# Results for point defects in crystals that contain selenium: change in volume per atom and distance to the site's neighbours

Calculated values of change in volume per atom and distance to the site's neighbours are given below for 12 point defects in crystals that contain selenium. All calculations were performed with PBE+D3(BJ) in Quantum ESPRESSO.

| crystal | crystal structure | defect | change in volume (%) | mean distance to neighbours (Å) |
|---|---|---|---|---|
| Bi2Te2Se | R-3m | 25% Sb, −1% biaxial strain in the (0001) plane | −0.18 | 3.12 |
| Bi6TeSe5 | P3m1 | Cl-doped, cell of 36 atoms | 0.60 | 2.94 |
| BiSe | P-3m1 | 4.17% Sb | −0.42 | 2.92 |
| Sb4Te5Se | Pm | 20% P | −6.98 | 2.91 |
| Bi2Se3 | R-3m | 16.7% As | −2.43 | 2.80 |
| InSe | R3m | Sn-doped, cell of 28 atoms | 0.25 | 2.76 |
| SnSeS | P-3m1 | As-doped, cell of 24 atoms | −0.59 | 2.75 |
| Al2SeS | P-6m2 | Sb-doped, cell of 32 atoms | 1.28 | 2.68 |
| In2SeS | P-6m2 | As-doped, cell of 32 atoms | 0.35 | 2.60 |
| Al4TeSeS2 | P3m1 | Ge-doped, cell of 32 atoms | −0.20 | 2.52 |
| Cd2SeS | P3m1 | 25% Ga | −1.92 | 2.51 |
| SeO2 | Pmc2_1 | N-doped, cell of 24 atoms | 0.29 | 1.74 |

No consistent tendency links the change in volume per atom to the distance to the site's neighbours among the listed crystals. Sb-doped Al2SeS shows the largest change in volume per atom of the table and Sb4Te5Se with 20% P the smallest.